# Mean nearest-neighbour distance, density and minimum direct gap calculated for crystals that contain aluminium

For 8 crystals that contain aluminium, the mean nearest-neighbour distance, density and minimum direct gap were calculated with PBE, using SIESTA 5.4.2. The results are given in the table below. The mean atomic mass in the table is not a result of the calculations. It follows directly from the formula.

```
crystal             mean nearest-neighbour distance (Å)  mean atomic mass (u)  density (g/cm³)  minimum direct gap (eV)
LuScAl2O6 (R3)                                   1.9462                  37.0            5.975                     4.81
AlBN2 (P-4m2)                                    1.7045                  16.5            3.323                     3.05
LaScAl2O6 (I-42m)                                1.9945                  33.4            5.290                     3.04
AlAuO2 (P6_3/mmc)                                1.9953                  64.0            9.176                     2.04
YAl2Ga2N5 (Cm)                                   2.0453                  35.2            5.547                     1.88
AlCdSbS4 (I-4)                                   2.3983                  55.6            3.572                     1.51
AlP (R-3m)                                       2.3321                  29.0            2.216                     0.76
Al2In2Sb3As (Pmm2)                               2.6942                  90.5            4.738                     0.19
```

The largest mean nearest-neighbour distance in the table belongs to Al2In2Sb3As (2.6942 Å), and the smallest belongs to AlBN2 (1.7045 Å). In most cases, a larger minimum direct gap goes together with a smaller mean nearest-neighbour distance. One exception: LuScAl2O6 has a larger minimum direct gap than AlBN2 (4.81 eV against 3.05 eV), while the mean nearest-neighbour distance of LuScAl2O6 is larger (1.9462 Å against 1.7045 Å).